Films that contain magnesium compared by electron affinity, minimum direct gap and ionisation energy

For 11 films that contain magnesium, the electron affinity, minimum direct gap and ionisation energy below were calculated with TASK in VASP. Before these calculations, each structure was relaxed with HSE06.

| crystal | crystal structure | film | electron affinity (eV) | minimum direct gap (eV) | ionisation energy (eV) |
|---|---|---|---|---|---|
| BaMg2As2(11-20) | P-3m1 | 13.4 Å | 1.61 | 2.588 | 4.05 |
| MgGeO3(10-11) | R-3 | 8.2 Å | 1.62 | 4.385 | 6.00 |
| Sr2MgSb2(010) | Cmc2_1 | 8.8 Å | 1.05 | 1.912 | 2.96 |
| MgZn2P2(11-20) | P-3m1 | 7.8 Å | 2.60 | 2.347 | 4.71 |
| MgNiO3(0001) | R-3 | 4.5 Å | 2.22 | 1.857 | 4.02 |
| Mg3N2(10-10) | P6_3/mmc | 6.0 Å | 1.32 | 1.466 | 2.78 |
| MgSn2Pb2Se5(010) | Imm2 | 12.0 Å | 2.68 | 1.848 | 4.24 |
| MgS(11-20) | wurtzite | 18.1 Å | 1.01 | 5.886 | 6.90 |
| Mg2CdSe3(010) | Cc | 12.7 Å | 2.75 | 3.793 | 6.54 |
| MgSnPbSe3(11-20) | P3m1 | 6.2 Å | 3.29 | 1.313 | 4.50 |
| SrMg2As2(11-20) | P-3m1 | 17.6 Å | 1.68 | 2.764 | 4.32 |

Minimum direct gap and ionisation energy mostly rise together here. Sr2MgSb2(010) runs against this: its minimum direct gap is larger than that of MgSnPbSe3(11-20) (1.912 eV against 1.313 eV), but its ionisation energy is lower (2.96 eV against 4.50 eV). MgS(11-20) has the largest minimum direct gap in the table (5.886 eV), and MgSnPbSe3(11-20) has the smallest (1.313 eV).